**Volume per atom and density of states near the Fermi level of crystals of three elements**

We ran PBE calculations in GPAW on 19 crystals of three elements, and the table shows the resulting volume per atom and density of states near the Fermi level.

\begin{tabular}{lrrr}
\hline
crystal & structure & volume per atom (Å³) & DOS within 0.2 eV of the Fermi level (states/eV per atom) \\
\hline
InAgO & Cmme & 20.649 & 0.06 \\
LiAg2Sn & Heusler & 18.659 & 0.24 \\
Fe3NiP4 & Cm & 11.416 & 0.54 \\
ZrHfH4 & C2/m & 8.943 & 0.20 \\
MgCo4Ge & P-6m2 & 12.215 & 1.69 \\
BaTaO3 & cubic perovskite & 14.052 & 0.24 \\
CoPt2Si6 & P-3m1 & 15.211 & 0.19 \\
BeGeAs2 & R3m & 20.416 & 0.06 \\
InCdSn2 & Heusler & 26.627 & 0.55 \\
LiTlPd2 & I4/mmm & 16.610 & 0.26 \\
Nb2GaC & P6\_3/mmc & 14.555 & 0.43 \\
Ta2Co3Ag & R-3m & 13.895 & 1.28 \\
HfWS8 & P422 & 19.312 & 0.30 \\
NbCrC2 & R-3m & 10.027 & 0.53 \\
Al2CoIr & P4/mmm & 12.759 & 0.28 \\
In5PdSn2 & Pmm2 & 25.060 & 0.43 \\
Hf2GeSn & R3m & 22.373 & 0.61 \\
GaAl3As4 & P2/m & 19.007 & 0.31 \\
CuAg2Sn & Heusler & 18.084 & 0.22 \\
\hline
\end{tabular}

The largest volume per atom in the table belongs to InCdSn2 (26.627 Å³), and the smallest to ZrHfH4 (8.943 Å³). No clear trend links the density of states near the Fermi level to the volume per atom in the data shown here. Taken as a group, the 3 crystals that contain indium have a mean volume per atom of 24.112 Å³, the others one of 15.471 Å³.